# Calculated formation energy and band gap of crystals of space group Cm that contain phosphorus

Here are 10 crystals of space group Cm that contain phosphorus with their formation energy and band gap, all calculated with PBE in Quantum ESPRESSO.

```
crystal       formation energy (eV/atom)  band gap (eV)
Al8GaInP10                        −0.568          1.518
B8PN7                             −0.865          0.774
Al6Ga2SbP7                        −0.491          0.599
Al2GaIn2As4P                      −0.356          0.504
In4SbAsP2                         −0.176          0.000
Ga6PN5                            −0.314          0.000
AlGa5PN5                          −0.435          0.000
AlGa3Sb3P                         −0.203          0.000
Ga6In2SbAsP6                      −0.294          0.000
Ga4SbAsP2                         −0.289          0.000
```

I see a tendency for the band gap to be smaller in crystals whose formation energy is higher. Compare Al8GaInP10 with B8PN7. The formation energy is −0.568 eV/atom for Al8GaInP10 and −0.865 eV/atom for B8PN7. The band gap is 1.518 eV and 0.774 eV. So Al8GaInP10 has the higher formation energy and yet the larger band gap. Averaged over the crystals that contain antimony, 5 in all, the formation energy is −0.291 eV/atom. For the rest it is −0.508 eV/atom. B8PN7 has the lowest formation energy, −0.865 eV/atom, and In4SbAsP2 the highest, −0.176 eV/atom. The band gaps here come from PBE, which usually underestimates them compared with measurement.